## Calculated ionisation energy, electron affinity and minimum direct gap for films with (001) faces

The table lists ionisation energy, electron affinity and minimum direct gap for 11 films with (001) faces, calculated with rSCAN in VASP. All structures had been relaxed with PBEsol before these calculations.

```
crystal        crystal structure                     film  ionisation energy (eV)  electron affinity (eV)  minimum direct gap (eV)
LiF(001)               rock salt                    4.0 Å                   8.200                     0.5                      7.8
SrCa2O3(001)                   –  14 Å, Sr at the surface                   3.122                     0.8                      2.3
Cs2RbBr3(001)                  –  10 Å, Cs at the surface                   5.731                     0.9                      4.9
RbBr(001)                      –  10 Å, Rb at the surface                   6.168                     1.2                      4.9
SnTe(001)              rock salt                    6.3 Å                   3.898                     3.2                      0.7
TiO2(001)                   Pnma                   18.1 Å                   6.977                     3.9                      3.1
AgCl(001)              rock salt                   10.9 Å                   5.692                     4.1                      2.7
Li2PtF6(001)            P4_2/mnm                    9.2 Å                   7.538                     4.6                      2.9
TaNO(001)                 P2_1/c                   10.2 Å                   7.247                     5.1                      2.1
RbAg2Br3(001)                  –  10 Å, Ag at the surface                   7.122                     5.3                      2.0
Sb3N5(001)                  Cmcm                   15.6 Å                   6.025                     5.6                      0.5
```

The electron affinity ranges from 0.5 eV for LiF(001) to 5.6 eV for Sb3N5(001). Where the electron affinity is larger, the minimum direct gap is mostly smaller. The trend does not hold for TiO2(001) and SrCa2O3(001). With 3.9 eV against 0.8 eV, the electron affinity of TiO2(001) is larger, while its minimum direct gap, 3.1 eV against 2.3 eV, is larger.